The table lists 9 point defects in crystals that contain oxygen. For each one it gives the maximum atomic spin moment and maximum gap near the Fermi level. All values were calculated with PBE0@PBE in GPAW. The crystal structures were relaxed beforehand with a different method, PBEsol.

```
crystal      crystal structure                                      defect  max. spin moment of an atom (μB)  max. gap near the Fermi level (eV)
Al4CO4                  Cmc2_1                   N-doped, cell of 36 atoms                              0.22                               2.727
YCd2BiBr2O4                 Pm                                       25% S                              0.29                               2.797
GeO2                  I4_1/amd                   P-doped, cell of 30 atoms                              0.34                               2.814
Al2O3                     R-3c                  Pb-doped, cell of 40 atoms                              0.25                               3.154
AlGaO3                     R-3           Al interstitial, cell of 41 atoms                              0.18                               3.232
HfO2                  P4_2/nmc                Hf vacancy, cell of 23 atoms                              0.40                               3.617
SiO2                    P3_121                   N-doped, cell of 27 atoms                              0.28                               3.666
SiGe2SnO8                   C2                  Al-doped, cell of 24 atoms                              0.17                               3.994
LuAl3O6                     R3  Al vacancy (site 2 of 3), cell of 39 atoms                              0.25                               5.906
```

The Hf vacancy in HfO2 has the largest maximum atomic spin moment in the table, at 0.40 μB. Al-doped SiGe2SnO8 has the smallest, at 0.17 μB. The maximum gap near the Fermi level and the maximum atomic spin moment show no clear link in this table.